### Maximum atomic spin moment and degree of spin polarisation near the Fermi level for a set of crystals that contain gadolinium

The following table covers 7 crystals that contain gadolinium. The maximum atomic spin moment and degree of spin polarisation near the Fermi level given there were calculated in PySCF with WC. For the structures themselves, I relied on an earlier relaxation with PBEsol. The column for mean atomic mass requires no calculation, since it follows from the formula.

```
crystal   structure  mean atomic mass (u)  max. spin moment of an atom (μB)  degree of spin polarisation (%)
GdRh5        P6/mmm                111.97                              7.11                             0.94
LiGdAg2      P4/mmm                 94.98                              7.52                            15.55
Gd3InN        Pm-3m                120.12                              7.25                            18.78
GdCo5        P6/mmm                 75.32                              6.77                            77.81
GdRu2Ge2     I4/mmm                100.93                              7.19                             2.66
GdP       rock salt                 94.11                              7.07                            13.56
GdYN2        P4/mmm                 68.54                              7.05                            65.24
```

The maximum atomic spin moment is largest for LiGdAg2 and smallest for GdCo5, at 7.52 μB and 6.77 μB. The mean atomic mass and the maximum atomic spin moment tend to rise together: crystals with a higher mean atomic mass mostly show a larger maximum atomic spin moment. For GdRh5 and LiGdAg2 the tendency is reversed. The mean atomic mass is 111.97 u for GdRh5 and 94.98 u for LiGdAg2, while the maximum atomic spin moment is 7.11 μB and 7.52 μB, so that the maximum atomic spin moment of GdRh5 is smaller despite its higher mean atomic mass.